**Crystals that contain tin: formation energy, density and volume per atom**

We calculated the formation energy, density and volume per atom for 10 crystals that contain tin using LDA in SIESTA, and the results are gathered in the table. The mean atomic mass is not a calculated result. It follows directly from the chemical formula.

```
crystal       structure  mean atomic mass (u)  formation energy (eV/atom)  density (g/cm³)  volume per atom (Å³)
GeSn               Pmna                  95.7                      0.0534             5.64                  28.2
In5Ag3Sn3Sb        Amm2                 114.6                      0.0401             7.59                  25.1
Sn5Bi3              R3m                 152.6                      0.0181             8.59                  29.5
Ag4SnSe2S2      P-42_1m                  85.8                     −0.0372             6.54                  21.8
Sn2Se3S              Cm                  84.4                     −0.4173             5.90                  23.7
MgSnPb4Se4S2       P2/m                 112.7                     −0.7114             7.29                  25.7
TiSnSe2S2          P3m1                  64.8                     −0.8709             4.97                  21.7
Sn2PbO3          P4/nmm                  82.1                     −1.4539             7.65                  17.8
MgGe2SnO4          I4mm                  44.0                     −1.7190             4.96                  14.8
Si2SnO6            C222                  30.1                     −2.5085             3.21                  15.6
```

The mean atomic mass mostly follows the volume per atom. Crystals whose volume per atom is larger generally show a higher mean atomic mass. A case that breaks the pattern is GeSn. Its volume per atom of 28.2 Å³ is larger than the 25.1 Å³ of In5Ag3Sn3Sb, and yet its mean atomic mass, at 95.7 u, is lower than the 114.6 u of In5Ag3Sn3Sb. If you separate out the 3 crystals that contain oxygen, their mean volume per atom comes to 16.1 Å³. The remaining crystals have a mean of 25.1 Å³.